I calculated the formation energy and maximum zone-centre phonon frequency without LO shift of 14 crystals of space group Immm with SevenNet-l3i5 in SevenNet and list the results in the table below. The mean atomic mass is taken from the formula of each crystal and does not come from the computations.

```
crystal     formation energy (eV/atom)  max. phonon at Γ, no LO shift (cm⁻¹)  mean atomic mass (u)
Sc3Hf2N3O4                     −2.1964                                858.98                 49.82
Zr4NbO10                       −3.0514                                618.55                 41.19
Co2PtSi6                       −0.4768                                370.47                 53.50
Sc3Zr2N3O4                     −2.0380                                845.75                 35.28
Li2PdSe2                       −0.8127                                417.38                 55.65
Ti2WN3                         −1.1416                                490.68                 53.60
SiSnPb2O8                      −1.3544                                697.74                 57.43
Fe4Ni3                         −0.0712                                240.69                 57.07
Hf2TiO6                        −3.2133                                645.34                 55.65
GaSnF5                         −2.4924                                508.64                 40.49
Sc3Ti2N3O4                     −2.2160                                831.72                 28.05
ZrCo2Si6                       −0.4668                                463.69                 41.96
Hf3V2N5                        −1.4597                                513.34                 70.74
Mg2CuO3                        −1.9140                                467.11                 26.69
```

A higher formation energy mostly goes along with a lower maximum zone-centre phonon frequency without LO shift in this set. An exception is found for Sc3Hf2N3O4 and Hf2TiO6: the formation energy of Sc3Hf2N3O4 is higher (−2.1964 eV/atom against −3.2133 eV/atom), yet its maximum zone-centre phonon frequency without LO shift is higher (858.98 cm⁻¹ against 645.34 cm⁻¹).

I find another exception in Sc3Zr2N3O4 and Zr4NbO10. With −2.0380 eV/atom against −3.0514 eV/atom, Sc3Zr2N3O4 has the higher formation energy, but its maximum zone-centre phonon frequency without LO shift is higher than that of Zr4NbO10, at 845.75 cm⁻¹ compared with 618.55 cm⁻¹. In terms of maximum zone-centre phonon frequency without LO shift, Sc3Hf2N3O4 (858.98 cm⁻¹) and Fe4Ni3 (240.69 cm⁻¹) mark the two ends of the set. Averaged over the 3 crystals that contain scandium, the maximum zone-centre phonon frequency without LO shift is 845.48 cm⁻¹. The remaining crystals average 493.97 cm⁻¹. Along the series Sc3Ti2N3O4 831.72 cm⁻¹, Sc3Zr2N3O4 845.75 cm⁻¹, Sc3Hf2N3O4 858.98 cm⁻¹, the maximum zone-centre phonon frequency without LO shift rises at every step.